Using PBE as implemented in VASP 6.6.1, we obtain the longitudinal speed of sound, elastic constant C44 and band gap of 9 crystals of space group I-42m, shown in the table.

| crystal | longitudinal speed of sound (km/s) | C44 (GPa) | band gap (eV) |
|---|---|---|---|
| Be3CdO4 | 7.64 | 100.7 | 3.007 |
| Si7C | 9.16 | 91.8 | 0.380 |
| Be3HgO4 | 6.37 | 88.5 | 1.619 |
| Si7Ge | 7.88 | 73.1 | 0.516 |
| Si7Sn | 7.16 | 65.8 | 0.469 |
| Si7Pb | 6.18 | 61.5 | 0.000 |
| In4As3P | 4.10 | 35.2 | 0.000 |
| KNa2PS4 | 4.23 | 10.7 | 2.640 |
| KNbAg2S4 | 3.28 | 9.5 | 0.906 |

- Si7C has the highest longitudinal speed of sound in the table (9.16 km/s), and KNbAg2S4 has the lowest longitudinal speed of sound (3.28 km/s).
- In most cases, the crystal with the higher longitudinal speed of sound also has the higher elastic constant C44.
- The tendency does not hold for Si7C and Be3CdO4. With a longitudinal speed of sound of 9.16 km/s, Si7C exceeds Be3CdO4 (7.64 km/s) in this respect, but its elastic constant C44 of 91.8 GPa is lower than that of Be3CdO4, which is 100.7 GPa.

Band gaps calculated with PBE are usually smaller than measured ones.